# Calculated band gap and maximum zone-centre phonon frequency without LO shift of crystals of space group P2_1/c

The table gives calculated values for 11 crystals of space group P2_1/c. It shows the band gap and maximum zone-centre phonon frequency without LO shift. We used PBE in the unnamed plane-wave code for all of them.

| crystal | band gap (eV) | max. phonon at Γ, no LO shift (cm⁻¹) |
|---|---|---|
| WO2 | 0.0 | 694.74 |
| IrWO4 | 0.0 | 715.22 |
| Al9Ru2 | 0.0 | 428.43 |
| LiCoF4 | 0.2 | 562.51 |
| AgP2 | 0.6 | 453.65 |
| GeSnO4 | 0.8 | 740.74 |
| HfS2 | 0.9 | 391.61 |
| HfGeO4 | 2.4 | 765.79 |
| TiSe2O6 | 2.5 | 865.40 |
| YScAl2O6 | 3.3 | 806.76 |
| HfSe2O6 | 4.2 | 889.08 |

The band gap and the maximum zone-centre phonon frequency without LO shift tend to rise together. A crystal with a larger band gap usually has a higher maximum zone-centre phonon frequency without LO shift too. An exception is HfS2. Its band gap is larger than that of IrWO4, at 0.9 eV against 0.0 eV. Its maximum zone-centre phonon frequency without LO shift is lower, though, at 391.61 cm⁻¹ against 715.22 cm⁻¹. We split the table into two groups. The 3 crystals that contain hafnium have a mean band gap of 2.5 eV. The others average 0.9 eV.